# Summary of mean nearest-neighbour distance and elastic constant C33 in crystals of space group P6_3/mmc

For 8 crystals of space group P6_3/mmc, mean nearest-neighbour distance and elastic constant C33 were calculated with PBEsol in SIESTA and are tabulated below.

```json
[
  {"crystal": "LuAuO2", "mean nearest-neighbour distance (Å)": 2.0823, "C33 (GPa)": 315.6},
  {"crystal": "Li3Sb", "mean nearest-neighbour distance (Å)": 2.6950, "C33 (GPa)": 75.1},
  {"crystal": "Li3Bi", "mean nearest-neighbour distance (Å)": 2.7596, "C33 (GPa)": 67.7},
  {"crystal": "Na3P", "mean nearest-neighbour distance (Å)": 2.8766, "C33 (GPa)": 63.7},
  {"crystal": "Au", "mean nearest-neighbour distance (Å)": 2.8932, "C33 (GPa)": 256.3},
  {"crystal": "Na3As", "mean nearest-neighbour distance (Å)": 2.9435, "C33 (GPa)": 56.0},
  {"crystal": "Na3Sb", "mean nearest-neighbour distance (Å)": 3.1099, "C33 (GPa)": 49.4},
  {"crystal": "Na3Bi", "mean nearest-neighbour distance (Å)": 3.1678, "C33 (GPa)": 43.1}
]
```

A higher elastic constant C33 mostly goes with a smaller mean nearest-neighbour distance. Compared with Li3Bi, Au has a higher elastic constant C33 (256.3 GPa, 67.7 GPa) and still a larger mean nearest-neighbour distance (2.8932 Å, 2.7596 Å). The elastic constant C33 drops steadily down the group (Na3P 63.7 GPa, Na3As 56.0 GPa, Na3Sb 49.4 GPa, Na3Bi 43.1 GPa).